The following table holds the mean nearest-neighbour distance and effective electron mass of 16 crystals that contain bromine. Each value was obtained from a PBE+D3(BJ) calculation in VASP.

```
crystal       structure  mean nearest-neighbour distance (Å)  electron mass (mₑ)
CsRbSn2Br6       P4/mmm                                3.127                0.09
BiSbSe2Br2       P2_1/m                                2.812                0.30
CdBr2              R-3m                                2.798                0.27
HgIBr             P-4m2                                2.754                0.19
Bi2S2BrCl        Pmn2_1                                2.747                0.42
CaZn2CdBr8          P-1                                2.682                0.30
CdHg3Br8           Pmm2                                2.655                0.26
MgHgBr2Cl2           Cm                                2.610                0.42
MgZnBr3Cl           P-1                                2.575                0.38
In2BrN              R3m                                2.544                0.10
YTaBr5Cl3            P1                                2.485                1.94
GaCuBr2Cl2           Cm                                2.411                0.47
Cd2Bi2BrClO4         Pm                                2.279                0.59
Ti2BrN2Cl           R3m                                2.227                1.37
NbAlBr2N2            Pm                                2.188                0.73
Be2Br3Cl             Cm                                2.107                0.38
```

- On the whole, the crystals with the larger mean nearest-neighbour distance are those with the smaller effective electron mass.
- The tendency does not hold for Bi2S2BrCl and In2BrN. Although the mean nearest-neighbour distance is larger for Bi2S2BrCl, at 2.747 Å compared with 2.544 Å, its effective electron mass of 0.42 mₑ is larger than the 0.10 mₑ of In2BrN.
- The 8 crystals that contain chlorine have a mean effective electron mass of 0.75 mₑ. The others average 0.28 mₑ.
- At 1.94 mₑ, the effective electron mass of YTaBr5Cl3 is the largest in the table. At the other end stands CsRbSn2Br6, with 0.09 mₑ.